Calculations with r2SCAN in VASP 6.6.1 supply the formation energy, band gap and volume per atom of 15 crystals that contain lead, which the following table sets side by side. The formula alone fixes the mean atomic mass, so this column is not a computed result.

| crystal | structure | mean atomic mass (u) | formation energy (eV/atom) | band gap (eV) | volume per atom (Å³) |
|---|---|---|---|---|---|
| Sc2TiPbO6 | R32 | 44 | −2.946 | 1.712 | 12.8 |
| CaZr2PbO6 | Pmm2 | 53 | −3.136 | 3.757 | 14.4 |
| MoPbS4 | Cmmm | 72 | −0.243 | 0.000 | 23.3 |
| Zn2PbS3 | P-3m1 | 72 | −0.617 | 0.304 | 19.3 |
| HfTiPb3O7 | I4mm | 80 | −2.407 | 1.742 | 14.3 |
| MgPbSeS | P-6m2 | 86 | −1.020 | 1.024 | 23.5 |
| Al2Pb | I4/mmm | 87 | 0.285 | 0.000 | 22.0 |
| Mg4PbTe4Se | R3m | 89 | −0.951 | 1.648 | 34.3 |
| LaZn3SiPb | P6_3/mmc | 95 | −0.035 | 0.000 | 21.1 |
| Cs3RbPb4Br12 | Im-3m | 114 | −1.578 | 2.042 | 41.7 |
| ZnPb2TeSe2 | I4/mmm | 128 | −0.493 | 0.000 | 27.6 |
| Ag3Pb | Fm-3m | 133 | 0.090 | 0.000 | 20.1 |
| SiGePb6O2 | P4/mmm | 138 | −0.120 | 0.000 | 24.6 |
| Sn3Pb | I-42d | 141 | 0.118 | 0.000 | 29.0 |
| Hg2PbTe2Se | Imm2 | 157 | −0.226 | 0.591 | 37.1 |

The mean band gap reaches 1.803 eV in the 4 crystals that contain oxygen and 0.510 eV in the remaining crystals. Sort the crystals by formation energy, and their band gaps mostly run the other way. With a formation energy of −1.578 eV/atom, Cs3RbPb4Br12 outranks Sc2TiPbO6 at −2.946 eV/atom. Its band gap, however, comes out larger: 2.042 eV for Cs3RbPb4Br12 against 1.712 eV for Sc2TiPbO6. Hg2PbTe2Se likewise defies the tendency when set against ZnPb2TeSe2. Its formation energy reaches −0.226 eV/atom, while ZnPb2TeSe2 stops at −0.493 eV/atom. Yet the band gap of Hg2PbTe2Se, 0.591 eV, is larger than that of ZnPb2TeSe2, 0.000 eV.